Calculated work function and maximum atomic spin moment of films with (110) faces

Listed below are work function and maximum atomic spin moment of 10 films with (110) faces. Every value was calculated with LDA using VASP. The crystal structures were relaxed beforehand with another method, PBEsol.

```json
[
  {"crystal": "FeRh(110)", "crystal structure": "CsCl type", "film": "10.5 Å", "work function (eV)": 5.214, "max. spin moment of an atom (μB)": 3.098},
  {"crystal": "CoNi(110)", "crystal structure": "P4/mmm", "film": "6.9 Å", "work function (eV)": 5.154, "max. spin moment of an atom (μB)": 1.763},
  {"crystal": "Fe3Si(110)", "crystal structure": "Fm-3m", "film": "5.9 Å", "work function (eV)": 5.119, "max. spin moment of an atom (μB)": 2.461},
  {"crystal": "CrCo2Si(110)", "crystal structure": "Heusler", "film": "7.9 Å", "work function (eV)": 5.043, "max. spin moment of an atom (μB)": 2.408},
  {"crystal": "Mn2CoNi(110)", "crystal structure": "P4/mmm", "film": "8.1 Å", "work function (eV)": 4.993, "max. spin moment of an atom (μB)": 3.303},
  {"crystal": "FeNi(110)", "crystal structure": "P4/mmm", "film": "8.7 Å", "work function (eV)": 4.961, "max. spin moment of an atom (μB)": 2.839},
  {"crystal": "AlCoCu(110)", "crystal structure": "half-Heusler", "film": "5.8 Å", "work function (eV)": 4.890, "max. spin moment of an atom (μB)": 1.055},
  {"crystal": "Zn2CuPbO4(110)", "crystal structure": "–", "film": "8 Å, Pb at the surface", "work function (eV)": 4.846, "max. spin moment of an atom (μB)": 0.479},
  {"crystal": "MnNi2Sn(110)", "crystal structure": "Heusler", "film": "8.4 Å", "work function (eV)": 4.719, "max. spin moment of an atom (μB)": 3.653},
  {"crystal": "TiFe2Sn(110)", "crystal structure": "Heusler", "film": "4.2 Å", "work function (eV)": 4.309, "max. spin moment of an atom (μB)": 1.063}
]
```

Looking at the work function alone, the range runs from 4.309 eV for TiFe2Sn(110) to 5.214 eV for FeRh(110). No clear link between the work function and the maximum atomic spin moment can be seen here.